Below are minimum optical phonon frequency, density and Young's modulus of 6 crystals of space group R-3m that contain palladium, all computed with PET-OMAD-S in UPET 0.3.1.

```
crystal	min. optical phonon at Γ (cm⁻¹)	density (g/cm³)	Young's modulus (GPa)
CoPdO2	153.41	8.142	229.5
PdIrO2	123.22	11.043	137.1
Pd5Pt3	100.93	15.823	144.6
Al4AuPd	76.33	6.498	101.2
Pd	63.68	12.121	91.3
AuPd4	46.51	13.772	104.2
```

The highest Young's modulus belongs to CoPdO2 (229.5 GPa), the lowest to Pd (91.3 GPa). Crystals with a higher Young's modulus mostly have a higher minimum optical phonon frequency as well. Against this tendency, the Young's modulus of Pd5Pt3 exceeds that of PdIrO2 (144.6 GPa against 137.1 GPa), while its minimum optical phonon frequency is lower: 100.93 cm⁻¹ against 123.22 cm⁻¹.